The table holds calculated mean nearest-neighbour distance and density. It covers 11 crystals that contain gold. The calculations used r2SCAN in VASP. The mean atomic mass is not a calculated result. It follows from the formula.

```json
[
  {"crystal": "AlAuO2", "structure": "P6_3/mmc", "mean nearest-neighbour distance (Å)": 1.97, "mean atomic mass (u)": 64.0, "density (g/cm³)": 9.555},
  {"crystal": "InAu2BiO4", "structure": "P-3m1", "mean nearest-neighbour distance (Å)": 2.10, "mean atomic mass (u)": 97.7, "density (g/cm³)": 9.825},
  {"crystal": "Cu2AuSn", "structure": "Heusler", "mean nearest-neighbour distance (Å)": 2.73, "mean atomic mass (u)": 110.7, "density (g/cm³)": 11.687},
  {"crystal": "Cu5Au3Sb8", "structure": "P-3m1", "mean nearest-neighbour distance (Å)": 2.68, "mean atomic mass (u)": 117.7, "density (g/cm³)": 9.352},
  {"crystal": "Ni2Cu3Au4Sn3", "structure": "P3m1", "mean nearest-neighbour distance (Å)": 2.59, "mean atomic mass (u)": 121.0, "density (g/cm³)": 11.913},
  {"crystal": "Ag2AuSb", "structure": "P3m1", "mean nearest-neighbour distance (Å)": 2.91, "mean atomic mass (u)": 133.6, "density (g/cm³)": 11.160},
  {"crystal": "InAuSb2", "structure": "P3m1", "mean nearest-neighbour distance (Å)": 2.71, "mean atomic mass (u)": 138.8, "density (g/cm³)": 7.279},
  {"crystal": "AuPd", "structure": "P4/nmm", "mean nearest-neighbour distance (Å)": 2.80, "mean atomic mass (u)": 151.7, "density (g/cm³)": 15.500},
  {"crystal": "YAu2", "structure": "I4/mmm", "mean nearest-neighbour distance (Å)": 2.99, "mean atomic mass (u)": 160.9, "density (g/cm³)": 12.803},
  {"crystal": "BaAuBi", "structure": "P6_3/mmc", "mean nearest-neighbour distance (Å)": 3.13, "mean atomic mass (u)": 181.1, "density (g/cm³)": 9.090},
  {"crystal": "LuAu2", "structure": "I4/mmm", "mean nearest-neighbour distance (Å)": 2.94, "mean atomic mass (u)": 189.6, "density (g/cm³)": 15.839}
]
```

The mean nearest-neighbour distance ranges from 1.97 Å for AlAuO2 to 3.13 Å for BaAuBi. The mean nearest-neighbour distance and the mean atomic mass tend to rise together. A larger mean nearest-neighbour distance usually comes with a higher mean atomic mass. Compare Cu2AuSn and Ni2Cu3Au4Sn3. The mean nearest-neighbour distance of Cu2AuSn is larger: 2.73 Å against 2.59 Å. But its mean atomic mass is lower: 110.7 u against 121.0 u. Compare Ag2AuSb and LuAu2. Mean nearest-neighbour distance: 2.91 Å and 2.94 Å. Mean atomic mass: 133.6 u and 189.6 u. Similar mean nearest-neighbour distance, different mean atomic mass.